Calculated minimum direct gap and mean nearest-neighbour distance across crystals of three elements

Using GPAW with WC, we calculated the minimum direct gap and mean nearest-neighbour distance of 14 crystals of three elements, and the results are collected in the table. Values of mean atomic mass follow from the formula alone.

```
crystal          structure  minimum direct gap (eV)  mean atomic mass (u)  mean nearest-neighbour distance (Å)
CsSnI3    cubic perovskite                      0.2                   126                               3.3398
SrAg2Se2             P-3m1                      0.4                    92                               2.7812
CsAlSe2              Fd-3m                      0.5                    79                               2.8480
Sr3SeS2              P-3m1                      2.6                    68                               3.0142
KNaTe                 Pnma                      2.0                    63                               3.2470
W3MoO12               I4mm                      0.3                    52                               1.8137
YGaN2                 R-3m                      1.9                    47                               2.2519
BaTiO3                P4mm                      2.2                    47                               2.0935
LiBeSb              P6_3mc                      1.3                    46                               2.5446
HfSiO4                Cmmm                      1.7                    45                               1.8542
Sc5InN6               P2/m                      0.5                    35                               2.2238
GaAlN2               P-4m2                      2.7                    31                               1.9183
LiAlS2                P3m1                      1.4                    25                               2.2329
MgCO3                 R-3c                      5.7                    17                               1.4520
```

Mean atomic mass and mean nearest-neighbour distance tend to rise together here: where the mean atomic mass is higher, the mean nearest-neighbour distance is usually larger too. For W3MoO12 (mean atomic mass 52 u, mean nearest-neighbour distance 1.8137 Å) and LiAlS2 (mean atomic mass 25 u, mean nearest-neighbour distance 2.2329 Å), the tendency fails: the higher mean atomic mass belongs to W3MoO12, yet its mean nearest-neighbour distance is smaller. Also against the trend: SrAg2Se2 has a higher mean atomic mass than KNaTe (92 u vs. 63 u) but a smaller mean nearest-neighbour distance (2.7812 Å vs. 3.2470 Å). CsSnI3 has the largest mean nearest-neighbour distance in the table, at 3.3398 Å, and MgCO3 the smallest, at 1.4520 Å.